Below are 7 crystals that contain oxygen. For each, the minimum optical phonon frequency, maximum zone-centre phonon frequency without LO shift and band gap are given. The values come from PBE+D3(BJ) calculations in the unnamed plane-wave code.

| crystal | min. optical phonon at Γ (cm⁻¹) | max. phonon at Γ, no LO shift (cm⁻¹) | band gap (eV) |
|---|---|---|---|
| HfO2 (CdI2 type) | 265.5 | 548.5 | 4.5 |
| MgSnO2 (P4mm) | 195.4 | 591.5 | 1.5 |
| AlCuO2 (R-3m) | 150.4 | 750.1 | 1.9 |
| MgGeO3 (P4mm) | -62.4 | 753.8 | 1.3 |
| KCuH2O2 (C2) | -82.3 | 3550.2 | 2.3 |
| Sr2CaCu2As2O8 (I4/mmm) | -330.2 | 724.6 | 0.0 |
| RuWO4 (P-6m2) | -449.8 | 701.0 | 0.0 |

The band gap and the minimum optical phonon frequency tend to rise together. A larger band gap usually comes with a higher minimum optical phonon frequency. An exception: KCuH2O2 has a larger band gap than MgSnO2 (2.3 eV against 1.5 eV). Its minimum optical phonon frequency is lower all the same (-82.3 cm⁻¹ against 195.4 cm⁻¹). The table marks imaginary frequencies with a negative sign. One such frequency is enough: the structure is not stable in this form.